For 11 films that contain indium, the ionisation energy, electron affinity and band gap were calculated with vdW-DF2 using SIESTA 5.4.2, and the table gives the results. The crystal structures were relaxed beforehand with PBEsol.

```json
[
  {"crystal": "Ba3In2O6(101)", "crystal structure": "I4/mmm", "film": "12.4 Å", "ionisation energy (eV)": 4.5, "electron affinity (eV)": 3.526, "band gap (eV)": 0.981},
  {"crystal": "In2Ge2O7(110)", "crystal structure": "C2/m", "film": "15.7 Å", "ionisation energy (eV)": 7.5, "electron affinity (eV)": 6.128, "band gap (eV)": 1.420},
  {"crystal": "In2O3(001)", "crystal structure": "C2/m", "film": "6.6 Å", "ionisation energy (eV)": 6.9, "electron affinity (eV)": 6.102, "band gap (eV)": 0.794},
  {"crystal": "InGaZnO4(11-20)", "crystal structure": "R3m", "film": "6.6 Å", "ionisation energy (eV)": 6.6, "electron affinity (eV)": 4.977, "band gap (eV)": 1.650},
  {"crystal": "GaInP2(110)", "crystal structure": "I-42d", "film": "8.0 Å", "ionisation energy (eV)": 5.5, "electron affinity (eV)": 4.100, "band gap (eV)": 1.377},
  {"crystal": "GaInN2(11-20)", "crystal structure": "P3m1", "film": "6.7 Å", "ionisation energy (eV)": 5.8, "electron affinity (eV)": 4.846, "band gap (eV)": 0.904},
  {"crystal": "GaInSbAs(11-20)", "crystal structure": "R3m", "film": "8.6 Å", "ionisation energy (eV)": 4.8, "electron affinity (eV)": 4.012, "band gap (eV)": 0.788},
  {"crystal": "Al2Ga2InP5(11-20)", "crystal structure": "R3m", "film": "5.9 Å", "ionisation energy (eV)": 5.6, "electron affinity (eV)": 4.894, "band gap (eV)": 0.698},
  {"crystal": "AlGaInN3(11-20)", "crystal structure": "P3m1", "film": "4.9 Å", "ionisation energy (eV)": 5.4, "electron affinity (eV)": 4.604, "band gap (eV)": 0.771},
  {"crystal": "AlIn4Sb5(11-20)", "crystal structure": "R3m", "film": "9.1 Å", "ionisation energy (eV)": 4.7, "electron affinity (eV)": 3.867, "band gap (eV)": 0.786},
  {"crystal": "InP(110)", "crystal structure": "zinc blende", "film": "12.5 Å", "ionisation energy (eV)": 5.4, "electron affinity (eV)": 4.233, "band gap (eV)": 1.142}
]
```

In2Ge2O7(110) has the largest electron affinity, 6.128 eV, while Ba3In2O6(101) has the smallest, 3.526 eV. Where the electron affinity is larger, the ionisation energy is usually higher too. The tendency fails for AlGaInN3(11-20) and GaInP2(110). Although AlGaInN3(11-20) has the larger electron affinity, 4.604 eV against 4.100 eV, its ionisation energy of 5.4 eV is lower than the 5.5 eV of GaInP2(110). Split by whether they contain oxygen, the crystals differ in mean electron affinity: 5.183 eV for those 4, 4.365 eV for the others.